### Calculated distance to the site's neighbours, change in volume per atom and substitution energy of bismuth-doped crystals

The table below gives the distance to the site's neighbours, change in volume per atom and substitution energy of 15 bismuth-doped crystals, calculated with MACE-MPA-0+D3(BJ) in MACE.

| crystal | crystal structure | defect | mean distance to neighbours (Å) | change in volume (%) | substitution energy (eV) |
|---|---|---|---|---|---|
| W2SeS3 | P3m1 | Bi-doped, cell of 24 atoms | 2.675 | 4.57 | 5.4 |
| WMoSe2S2 | P-6m2 | Bi-doped, cell of 24 atoms | 2.668 | 4.01 | 5.3 |
| ZrHfSnS6 | P3m1 | Bi-doped, cell of 36 atoms | 2.701 | 1.78 | 4.6 |
| WMoSe4 | C2/m | Bi-doped, cell of 24 atoms | 2.780 | 3.02 | 4.3 |
| SiGe5N8 | Pm | Bi-doped, cell of 28 atoms | 2.114 | 4.89 | 3.8 |
| Si3Sn2C5 | R3m | Bi-doped, cell of 30 atoms | 2.315 | 4.47 | 3.2 |
| MgCdTe2 | P3m1 | Bi-doped, cell of 36 atoms | 3.072 | 1.28 | 2.5 |
| InSe | P6_3/mmc | Bi-doped, cell of 32 atoms | 2.870 | 0.80 | 1.7 |
| Cd2TeSe | P3m1 | Bi-doped, cell of 32 atoms | 2.991 | 1.18 | 1.5 |
| SnS2 | CdI2 type | Bi-doped, −2.4% biaxial strain in the (0001) plane, cell of 27 atoms | 2.711 | 1.00 | 1.3 |
| PtSnS4 | P3m1 | Bi-doped, cell of 36 atoms | 2.728 | 0.61 | 1.2 |
| SbSeI | Pnma | Bi-doped, cell of 24 atoms | 3.020 | 1.31 | 1.0 |
| GaInTeSe | Cm | Bi-doped, cell of 32 atoms | 2.824 | -0.17 | 1.0 |
| FeAg2SnS4 | Fmm2 | Bi-doped, cell of 32 atoms | 2.682 | 0.75 | 0.6 |
| Sb2TeSe2 | R3m | Bi-doped, cell of 35 atoms | 2.952 | 0.81 | -0.4 |

The substitution energy ranges from -0.4 eV for Bi-doped Sb2TeSe2 to 5.4 eV for Bi-doped W2SeS3. Where the change in volume per atom is larger, the substitution energy is generally higher too.

Compare Bi-doped SbSeI with Bi-doped InSe: the change in volume per atom is 1.31 % for Bi-doped SbSeI and 0.80 % for Bi-doped InSe, so larger for Bi-doped SbSeI, whereas the substitution energy of Bi-doped SbSeI, 1.0 eV, is lower than that of Bi-doped InSe, 1.7 eV. Another exception is found for Bi-doped SiGe5N8 and Bi-doped WMoSe2S2. Of the two, Bi-doped SiGe5N8 has the larger change in volume per atom, at 4.89 % against 4.01 %, but its substitution energy (3.8 eV) is lower than that of Bi-doped WMoSe2S2 (5.3 eV). Averaged over the 3 crystals that contain tungsten, the substitution energy is 5.0 eV. For the others the mean is 1.8 eV.

Defect energies refer to neutral defects, with atoms exchanged with the pure elements.